**Table of band gap, minimum optical phonon frequency, maximum zone-centre phonon frequency without LO shift and mean nearest-neighbour distance for crystals that contain hydrogen**

This table holds band gap, minimum optical phonon frequency, maximum zone-centre phonon frequency without LO shift and mean nearest-neighbour distance for 8 crystals that contain hydrogen, each obtained from r2SCAN+D3(BJ)-ATM calculations run in the unnamed code.

```
crystal    structure  band gap (eV)  min. optical phonon at Γ (cm⁻¹)  max. phonon at Γ, no LO shift (cm⁻¹)  mean nearest-neighbour distance (Å)
Ca2H3NO6       P-62m           3.35                             88.0                               3837.13                                1.311
CdH2O2         P-3m1           2.31                            245.0                               3778.60                                1.233
Ca2PH3O6       P-62m           2.03                             93.0                               3875.48                                1.395
KLaZnH6         P3m1           1.93                            112.4                               1353.53                                1.966
H16Se2C11        P-1           1.59                             34.3                               3115.66                                1.188
Ca2AsH3O6      P-62m           1.56                             59.9                               3870.16                                1.442
Li4AsH        I4_1/a           1.33                             80.3                                964.99                                1.971
Te2H16C11        P-1           0.54                             21.0                               3111.28                                1.202
```

The minimum optical phonon frequency and the band gap tend to increase together across the table. Counterexample: KLaZnH6, minimum optical phonon frequency 112.4 cm⁻¹, band gap 1.93 eV, against Ca2H3NO6, minimum optical phonon frequency 88.0 cm⁻¹, band gap 3.35 eV. The minimum optical phonon frequency is higher for KLaZnH6, the band gap smaller.